The table below lists the calculated Young's modulus and elastic constant C11 of 13 crystals that contain oxygen. All values were obtained with SevenNet-0 in SevenNet 0.13.0.

```json
[
  {"crystal": "Ag3SbO4", "structure": "P-43n", "Young's modulus (GPa)": 31.2, "C11 (GPa)": 93.47},
  {"crystal": "LiPbBO4", "structure": "I-4", "Young's modulus (GPa)": 69.0, "C11 (GPa)": 98.54},
  {"crystal": "Si6GeCO16", "structure": "P-4", "Young's modulus (GPa)": 74.1, "C11 (GPa)": 60.98},
  {"crystal": "Li7HfO6", "structure": "R3", "Young's modulus (GPa)": 105.9, "C11 (GPa)": 125.16},
  {"crystal": "LaScAlBiO6", "structure": "R3", "Young's modulus (GPa)": 119.3, "C11 (GPa)": 236.76},
  {"crystal": "La2YAlO6", "structure": "R-3", "Young's modulus (GPa)": 130.3, "C11 (GPa)": 235.60},
  {"crystal": "NiSb2O6", "structure": "P-31m", "Young's modulus (GPa)": 148.2, "C11 (GPa)": 267.82},
  {"crystal": "LaLuAl2O6", "structure": "P-3m1", "Young's modulus (GPa)": 163.4, "C11 (GPa)": 196.02},
  {"crystal": "MgZnGa4O8", "structure": "F-43m", "Young's modulus (GPa)": 169.6, "C11 (GPa)": 209.75},
  {"crystal": "Na2NbVO6", "structure": "Fm-3m", "Young's modulus (GPa)": 210.6, "C11 (GPa)": 326.37},
  {"crystal": "ScAlGa2O6", "structure": "R3", "Young's modulus (GPa)": 215.4, "C11 (GPa)": 337.64},
  {"crystal": "ZrO2", "structure": "fluorite", "Young's modulus (GPa)": 245.6, "C11 (GPa)": 445.28},
  {"crystal": "Hf2TiC2O", "structure": "I4/mmm", "Young's modulus (GPa)": 314.4, "C11 (GPa)": 378.23}
]
```

In general, the elastic constant C11 is higher where the Young's modulus is higher, although the trend is not strict. The trend does not hold for LaLuAl2O6 and LaScAlBiO6. Although the Young's modulus of LaLuAl2O6, 163.4 GPa, is higher than that of LaScAlBiO6, 119.3 GPa, its elastic constant C11 is lower, at 196.02 GPa against 236.76 GPa. The values of the Young's modulus span from 31.2 GPa, found for Ag3SbO4, to 314.4 GPa, found for Hf2TiC2O.